This table gives the density of states near the Fermi level and change in volume per atom of 11 point defects in crystals that contain calcium, as obtained from PBE calculations carried out in Quantum ESPRESSO 7.5.

| crystal | crystal structure | defect | DOS within 0.4 eV of the Fermi level (states/eV per atom) | change in volume (%) |
|---|---|---|---|---|
| SrCaCu2Sb2 | P-3m1 | Pb-doped, cell of 24 atoms | 0.203 | 4.98 |
| CaPt2 | cubic Laves | 25% Au | 0.521 | 3.09 |
| Ca2Mg3Si | R-3m | Sb-doped, cell of 24 atoms | 0.614 | 2.13 |
| CaCuO2 | P4/mmm | 12.5% Ag | 0.180 | 2.00 |
| CaCo4O8 | R-3m | P-doped, cell of 26 atoms | 0.586 | 0.32 |
| CaPd2Ge2 | I4/mmm | As-doped, cell of 25 atoms | 0.523 | 0.02 |
| CaAl2 | cubic Laves | 6.25% La | 0.540 | 0.00 |
| CaTa2PbO6 | I-42m | 16.7% N | 0.239 | -0.71 |
| CaAg | Cmcm | Cu-doped, cell of 24 atoms | 0.555 | -1.06 |
| CaLiCu4 | Cmmm | 25% Zr, +0.5% biaxial strain in the (100) plane | 0.497 | -1.22 |
| Ca3Hf3Al2C2 | P-4m2 | 8.33% W | 0.437 | -1.33 |

For these crystals, the change in volume per atom and the density of states near the Fermi level appear to vary independently of each other. The change in volume per atom ranges from -1.33 % for Ca3Hf3Al2C2 with 8.33% W to 4.98 % for Pb-doped SrCaCu2Sb2.